Table of effective electron mass and minimum direct gap across sheets that contain gallium

The following table gives calculated effective electron mass and minimum direct gap for 6 sheets that contain gallium. The calculations used r2SCAN+rVV10 and were carried out in VASP 6.6.1. The structures used here were first relaxed with PBEsol. The tabulated values were then calculated on those fixed structures.

| crystal | electron mass (mₑ) | minimum direct gap (eV) |
|---|---|---|
| GaSe | 0.171 | 2.70 |
| GaInSe2 | 0.174 | 2.21 |
| GaInS2 | 0.235 | 2.67 |
| GaTe | 0.277 | 2.45 |
| GaInTe2 | 0.294 | 1.84 |
| GaS | 0.565 | 3.29 |

Of the crystals listed, GaS has the largest effective electron mass (0.565 mₑ) and GaSe has the smallest effective electron mass (0.171 mₑ). No clear trend links effective electron mass to minimum direct gap in this set of crystals.